This table collects calculated net spin moment per atom, density and band gap for 11 crystals of space group Cm that contain oxygen, obtained with r2SCAN as implemented in the unnamed code. The mean atomic mass is not a result of the calculations but follows directly from the formula.

| crystal | net moment per atom (μB) | density (g/cm³) | band gap (eV) | mean atomic mass (u) |
|---|---|---|---|---|
| Ta3MoO8 | 0.179 | 8.05 | 0.000 | 63.90 |
| TiNb2VO8 | 0.179 | 4.48 | 0.000 | 34.38 |
| MgCoHg2O4 | 0.000 | 8.05 | 0.000 | 68.55 |
| Zn5FeO6 | 0.348 | 5.56 | 0.000 | 39.89 |
| Zn5CuO6 | 0.083 | 5.73 | 0.000 | 40.54 |
| Ta2VMoO8 | 0.250 | 6.75 | 0.206 | 53.07 |
| TaV2MoO8 | 0.417 | 5.54 | 0.247 | 42.23 |
| HfTiV2O8 | 0.167 | 5.28 | 0.627 | 38.02 |
| Li4Nb3Mn3Te2O16 | 0.500 | 4.72 | 0.914 | 35.09 |
| Li4Co3OF8 | 0.562 | 4.13 | 1.318 | 23.28 |
| Gd3GaO6 | 2.100 | 7.05 | 2.972 | 63.75 |

On the whole, the band gap follows the net spin moment per atom, with a larger net spin moment per atom usually accompanied by a larger band gap. Compared with HfTiV2O8, Zn5FeO6 has the larger net spin moment per atom (0.348 μB against 0.167 μB), but its band gap, 0.000 eV, is smaller than the 0.627 eV of HfTiV2O8.

A calculated result does not mean that a crystal can be made. Some entries here exist only on paper.